**Crystals of space group R-3m: computed elastic constant C12, elastic constant C13, volume per atom and density**

Using MACE with MACE-MPA-0, the elastic constant C12, elastic constant C13, volume per atom and density were calculated for 12 crystals of space group R-3m, and the table below gives the values.

```json
[
  {"crystal": "LaTlS2", "C12 (GPa)": 24, "C13 (GPa)": 26, "volume per atom (Å³)": 29.91, "density (g/cm³)": 5.655},
  {"crystal": "LaTlSe2", "C12 (GPa)": 20, "C13 (GPa)": 22, "volume per atom (Å³)": 33.07, "density (g/cm³)": 6.293},
  {"crystal": "CaAg4Bi2", "C12 (GPa)": 40, "C13 (GPa)": 26, "volume per atom (Å³)": 23.78, "density (g/cm³)": 8.872},
  {"crystal": "LaTlTe2", "C12 (GPa)": 17, "C13 (GPa)": 19, "volume per atom (Å³)": 38.92, "density (g/cm³)": 6.384},
  {"crystal": "Fe5Pd3Pt2", "C12 (GPa)": 162, "C13 (GPa)": 88, "volume per atom (Å³)": 14.39, "density (g/cm³)": 11.412},
  {"crystal": "MgGa2Sb2", "C12 (GPa)": 27, "C13 (GPa)": 29, "volume per atom (Å³)": 27.08, "density (g/cm³)": 4.995},
  {"crystal": "Na3AgO2", "C12 (GPa)": 31, "C13 (GPa)": 25, "volume per atom (Å³)": 20.63, "density (g/cm³)": 2.802},
  {"crystal": "Hf5CN4", "C12 (GPa)": 173, "C13 (GPa)": 182, "volume per atom (Å³)": 11.79, "density (g/cm³)": 13.524},
  {"crystal": "Zn2AsBr", "C12 (GPa)": 44, "C13 (GPa)": 32, "volume per atom (Å³)": 21.10, "density (g/cm³)": 5.619},
  {"crystal": "Fe4Co3", "C12 (GPa)": 108, "C13 (GPa)": 68, "volume per atom (Å³)": 11.74, "density (g/cm³)": 8.088},
  {"crystal": "Cu5Pt", "C12 (GPa)": 86, "C13 (GPa)": 91, "volume per atom (Å³)": 15.60, "density (g/cm³)": 9.097},
  {"crystal": "LiCuO2", "C12 (GPa)": 102, "C13 (GPa)": 63, "volume per atom (Å³)": 8.92, "density (g/cm³)": 4.768}
]
```

Of all the entries, Hf5CN4 reaches the highest elastic constant C13 and LaTlTe2 the lowest elastic constant C13, at 182 GPa and 19 GPa respectively. Where the elastic constant C12 is higher, the elastic constant C13 is mostly higher too. Fe4Co3 and Cu5Pt run against this tendency: the elastic constant C12 of Fe4Co3 is higher (108 GPa against 86 GPa), yet its elastic constant C13 is lower (68 GPa against 91 GPa).